**Computed values for crystals that contain gallium: band gap, effective electron mass and effective hole mass**

The table below gives the band gap, effective electron mass and effective hole mass of 16 crystals that contain gallium, calculated with PBE in GPAW. Before these calculations, the crystal structures were relaxed with PBEsol. The column of mean atomic mass follows directly from each formula rather than from the calculations.

| crystal | structure | band gap (eV) | mean atomic mass (u) | electron mass (mₑ) | hole mass (mₑ) |
|---|---|---|---|---|---|
| ScGaB2N4 | P-42m | 2.32 | 24.0 | 1.09 | 1.242 |
| Cs4Li2GaInCl12 | I4/mmm | 0.93 | 57.8 | 0.65 | 1.672 |
| GaInB2N4 | I-4 | 2.81 | 32.8 | 0.41 | 1.114 |
| Ga4SeS3 | Pm | 1.74 | 56.8 | 0.37 | 0.580 |
| Al3Ga2InP6 | Cm | 1.52 | 43.4 | 0.35 | 0.279 |
| Al2GaBN4 | P3m1 | 3.52 | 23.8 | 0.33 | 0.658 |
| LiGa2AgS4 | I-42m | 1.55 | 47.8 | 0.24 | 0.865 |
| YGaN2 | P-4m2 | 0.44 | 46.7 | 0.22 | 1.402 |
| AlGaAg2S4 | I-4 | 1.48 | 55.1 | 0.19 | 0.560 |
| Al2Ga2CdHgTe8 | C2 | 1.29 | 109.1 | 0.15 | 0.239 |
| Al2GaIn3N6 | Cm | 1.01 | 46.0 | 0.14 | 0.412 |
| AlGa2In2N5 | Imm2 | 0.96 | 46.6 | 0.13 | 0.287 |
| AlGa4InAs2P4 | Cm | 1.29 | 57.9 | 0.10 | 0.199 |
| Al2Ga2SbAs2P | Cm | 0.60 | 62.0 | 0.10 | 0.172 |
| GaInS3 | R32 | 0.47 | 56.1 | 0.08 | 0.639 |
| Ga2In2SbP3 | Fmm2 | 0.41 | 73.0 | 0.05 | 0.107 |

At 1.672 mₑ, the effective hole mass of Cs4Li2GaInCl12 is the largest in the table. The effective hole mass of Ga2In2SbP3, at 0.107 mₑ, is the smallest. Crystals with a larger effective electron mass tend to have a larger effective hole mass as well. One departure from the tendency involves Al3Ga2InP6 and GaInS3. Although Al3Ga2InP6 has the larger effective electron mass of the two, at 0.35 mₑ against 0.08 mₑ, its effective hole mass of 0.279 mₑ is smaller than the 0.639 mₑ of GaInS3. Taking the 4 crystals that contain phosphorus separately gives a mean effective hole mass of 0.189 mₑ, while the remaining crystals average 0.806 mₑ. Not all of the crystals considered here are necessarily obtainable in practice, as calculations of this kind cannot show that. Some are purely hypothetical.